### Band gap and density of crystals that contain oxygen

Calculated values of the band gap and density for 7 crystals that contain oxygen are summarized below. The calculations used vdW-DF-C09 as implemented in SIESTA.

```
crystal,structure,band gap (eV),density (g/cm³)
ZrSiO4,I4_1/amd,4.62,4.631
Sc2GaInO6,P-3m1,2.00,5.001
MgZnGeO4,Imma,1.78,5.168
SrFeCO2,P4/mmm,0.00,5.400
CrCdO2,P4/mmm,0.00,6.862
ScFeBi2O6,R-3,0.46,7.944
IrO2,rutile,0.00,11.712
```

A larger band gap is mostly accompanied by a lower density in this set, though not in every case. ScFeBi2O6 runs against this trend. Its band gap is larger than that of SrFeCO2 (0.46 eV against 0.00 eV), yet its density is higher (7.944 g/cm³ against 5.400 g/cm³).